We calculated the work function and maximum atomic spin moment of 9 films with (001) faces that contain iron. The method was PBEsol, and the program was SIESTA. The crystal structures were relaxed beforehand with PBE.

| crystal | crystal structure | film | work function (eV) | max. spin moment of an atom (μB) |
|---|---|---|---|---|
| FeGe(001) | P2_13 | 4.7 Å | 4.468 | 2.19 |
| FeCoRu(001) | – | 12 Å, Ru at the surface | 5.310 | 2.54 |
| Fe2CuAuBi2(001) | P-4m2 | 15.2 Å | 3.796 | 2.83 |
| FeB(001) | Pnma | 4.0 Å | 4.727 | 2.39 |
| Fe2N(001) | Pbcn | 7.1 Å | 3.505 | 2.45 |
| Cr3Fe2B5(001) | – | 7 Å, Fe at the surface | 4.721 | 1.98 |
| Fe(001) | fcc | 7.0 Å | 4.520 | 2.83 |
| FeCoMo(001) | – | 12 Å, Mo at the surface | 5.173 | 2.53 |
| Fe2Co(001) | – | 12 Å, Fe at the surface | 4.589 | 2.77 |

Knowing the maximum atomic spin moment of a crystal here does not tell us much about its work function. Of all crystals here, FeCoRu(001) has the largest work function. Its value is 5.310 eV. The smallest work function belongs to Fe2N(001), with 3.505 eV. Of the crystals here, 3 contain cobalt. For them the mean work function is 5.024 eV, against 4.290 eV for the others.